Values of maximum atomic spin moment and maximum gap near the Fermi level for 7 point defects in crystals that contain gallium are given below. They were calculated with SIESTA at the WC level. All structures had first been relaxed using PBE.

```json
[
  {"crystal": "ScAlGa2O6", "crystal structure": "R3", "defect": "Mg-doped, cell of 40 atoms", "max. spin moment of an atom (μB)": 0.059, "max. gap near the Fermi level (eV)": 3.668},
  {"crystal": "La3Al2GaO9", "crystal structure": "P-3m1", "defect": "Al vacancy, cell of 44 atoms", "max. spin moment of an atom (μB)": 0.380, "max. gap near the Fermi level (eV)": 3.031},
  {"crystal": "ZnGa2O4", "crystal structure": "spinel", "defect": "Ga vacancy, cell of 27 atoms", "max. spin moment of an atom (μB)": 0.434, "max. gap near the Fermi level (eV)": 1.732},
  {"crystal": "GaBiO3", "crystal structure": "R3c", "defect": "16.7% N", "max. spin moment of an atom (μB)": 0.452, "max. gap near the Fermi level (eV)": 1.993},
  {"crystal": "Ga2O3", "crystal structure": "R-3c", "defect": "Ga vacancy, cell of 39 atoms", "max. spin moment of an atom (μB)": 0.489, "max. gap near the Fermi level (eV)": 1.989},
  {"crystal": "GaIn3O6", "crystal structure": "R3", "defect": "In vacancy (site 2 of 3), cell of 39 atoms", "max. spin moment of an atom (μB)": 0.504, "max. gap near the Fermi level (eV)": 0.698},
  {"crystal": "Al2Ga3InN6", "crystal structure": "P3m1", "defect": "N interstitial, cell of 37 atoms", "max. spin moment of an atom (μB)": 0.575, "max. gap near the Fermi level (eV)": 0.422}
]
```

Mg-doped ScAlGa2O6 and the N interstitial in Al2Ga3InN6 mark the two ends of the maximum gap near the Fermi level range. The value is 3.668 eV for Mg-doped ScAlGa2O6 and 0.422 eV for the N interstitial in Al2Ga3InN6. The maximum atomic spin moment and the maximum gap near the Fermi level tend to move in opposite directions in this table. GaBiO3 with 16.7% N and the Ga vacancy in ZnGa2O4 go against this tendency. GaBiO3 with 16.7% N has the larger maximum atomic spin moment of the two (0.452 μB against 0.434 μB). Yet its maximum gap near the Fermi level is larger: 1.993 eV against 1.732 eV.